**Ionisation energy, surface energy and band gap of films with (11-20) faces that contain phosphorus, as calculated**

For 13 films with (11-20) faces that contain phosphorus we calculated the ionisation energy, surface energy and band gap with PBE in VASP, and the table collects the results.

<table>
<tr><th>crystal</th><th>crystal structure</th><th>film</th><th>ionisation energy (eV)</th><th>surface energy (J/m²)</th><th>band gap (eV)</th></tr>
<tr><td>GaIn4P5(11-20)</td><td>R3m</td><td>8.3 Å</td><td>5.27</td><td>0.555</td><td>1.307</td></tr>
<tr><td>Ga3SbAsP(11-20)</td><td>P3m1</td><td>6.2 Å</td><td>5.00</td><td>0.516</td><td>0.354</td></tr>
<tr><td>AlGaInP3(11-20)</td><td>P3m1</td><td>8.0 Å</td><td>5.47</td><td>0.661</td><td>1.423</td></tr>
<tr><td>K4ZnP2(11-20)</td><td>R-3m</td><td>11.3 Å</td><td>2.71</td><td>0.288</td><td>0.559</td></tr>
<tr><td>GaInP2(11-20)</td><td>R3m</td><td>8.1 Å</td><td>5.31</td><td>0.577</td><td>1.409</td></tr>
<tr><td>Al2AsP(11-20)</td><td>R3m</td><td>6.0 Å</td><td>5.44</td><td>0.834</td><td>0.367</td></tr>
<tr><td>AlBPN(11-20)</td><td>P3m1</td><td>6.3 Å</td><td>5.29</td><td>1.230</td><td>1.898</td></tr>
<tr><td>Al2PN(11-20)</td><td>R3m</td><td>7.0 Å</td><td>5.29</td><td>0.462</td><td>1.355</td></tr>
<tr><td>Al3Ga2AsP4(11-20)</td><td>R3m</td><td>7.9 Å</td><td>5.48</td><td>0.769</td><td>1.261</td></tr>
<tr><td>Al4Sb2AsP(11-20)</td><td>R3m</td><td>4.2 Å</td><td>5.43</td><td>0.448</td><td>1.726</td></tr>
<tr><td>B2PN(11-20)</td><td>P3m1</td><td>7.2 Å</td><td>4.92</td><td>−0.060</td><td>1.026</td></tr>
<tr><td>BaAl2P2(11-20)</td><td>P6_3/mmc</td><td>4.0 Å</td><td>3.19</td><td>0.457</td><td>0.948</td></tr>
<tr><td>Ga2BiP(11-20)</td><td>R3m</td><td>4.2 Å</td><td>4.91</td><td>0.240</td><td>1.278</td></tr>
</table>

As a rough pattern, crystals with a higher ionisation energy also tend to have a higher surface energy, though not every pair follows it. Not every pair fits. For Al4Sb2AsP(11-20) the ionisation energy is 5.43 eV and for GaIn4P5(11-20) it is 5.27 eV, so Al4Sb2AsP(11-20) is ahead there. Its surface energy, however, is lower: 0.448 J/m² for Al4Sb2AsP(11-20), 0.555 J/m² for GaIn4P5(11-20).

AlGaInP3(11-20) and AlBPN(11-20) break the pattern too. AlGaInP3(11-20) has the higher ionisation energy of the two (5.47 eV against 5.29 eV), but its surface energy of 0.661 J/m² is lower than the 1.230 J/m² of AlBPN(11-20). A quick split helps here: the 7 crystals that contain aluminium come to 0.694 J/m² in mean surface energy, the others to 0.353 J/m². GaIn4P5(11-20) (5.27 eV) and AlBPN(11-20) (5.29 eV) are close in ionisation energy. In surface energy they are clearly apart, at 0.555 J/m² and 1.230 J/m².